## Computed band gap, mean nearest-neighbour distance and formation energy of crystals that contain magnesium

We look at 13 crystals that contain magnesium in this table. The band gap, mean nearest-neighbour distance and formation energy were calculated with PBEsol, using VASP.

```
crystal       structure  band gap (eV)  mean nearest-neighbour distance (Å)  formation energy (eV/atom)
Mg2BiSbN4         I-4m2          0.000                                 2.29                       -0.05
MgZnCd2O4        P4/mmm          0.000                                 2.26                       -1.47
SrMgCuBi2          P3m1          0.000                                 2.91                       -0.31
Mg4AgAu3          Im-3m          0.000                                 2.82                       -0.52
La2Mg3Cd5          Amm2          0.000                                 2.89                       -0.18
Mg2InPd           F-43m          0.000                                 2.86                       -0.38
Mg5Zn2Se7          Immm          0.184                                 2.68                       -1.01
MgIn2Se2S2           C2          1.479                                 2.50                       -0.76
Mg2Zn3BeTe6        P3m1          1.492                                 2.61                       -0.49
MgTi2GeO6            R3          1.536                                 1.93                       -2.65
MgZnSeS      I2_12_12_1          2.134                                 2.40                       -1.01
CsMgCl3        P6_3/mmc          5.224                                 2.71                       -2.03
RbKMg2F6          Fm-3m          7.130                                 2.18                       -3.30
```

The formation energy and the band gap mostly move in opposite directions here. Where the formation energy is higher, the band gap is usually smaller. Mg2Zn3BeTe6 and MgZnCd2O4 break the pattern. Mg2Zn3BeTe6 has the higher formation energy, at -0.49 eV/atom against -1.47 eV/atom. Its band gap, 1.492 eV, is larger than the 0.000 eV of MgZnCd2O4.

As a rule, band gaps calculated with PBEsol fall short of measured band gaps.